None of the numbers in this table were measured. They are the density and volume per atom of 10 crystals of space group P3m1, computed with LDA in VASP.

\begin{tabular}{lrr}
\hline
crystal & density (g/cm³) & volume per atom (Å³) \\
\hline
TaCrWC & 14.12 & 12.611 \\
Ni4Cu5Sn3 & 9.87 & 12.744 \\
AlIn3Sb4 & 5.50 & 32.393 \\
ScBiO3 & 7.86 & 12.759 \\
Zr2Nb4C3N3 & 7.85 & 11.139 \\
Ga5InBi3As3 & 6.69 & 27.202 \\
LaAgSO & 5.87 & 20.849 \\
AlAsN2 & 4.06 & 13.283 \\
MgCdPI & 4.17 & 29.313 \\
SiGe3Pb2 & 6.61 & 27.645 \\
\hline
\end{tabular}

There is a general tendency in the table for a higher density to go along with a smaller volume per atom. One exception is SiGe3Pb2. Its density of 6.61 g/cm³ is higher than the 4.06 g/cm³ of AlAsN2, but its volume per atom, at 27.645 Å³, is larger than that of AlAsN2, at 13.283 Å³.

At first it may seem odd that SiGe3Pb2 is denser than AlAsN2 while having the larger volume per atom. The reason is that its atoms are heavier on average, at 110.1 u compared with 32.5 u, and that more than makes up for the extra space. No crystal here exceeds AlIn3Sb4 in volume per atom, which reaches 32.393 Å³, and none falls below Zr2Nb4C3N3, at 11.139 Å³.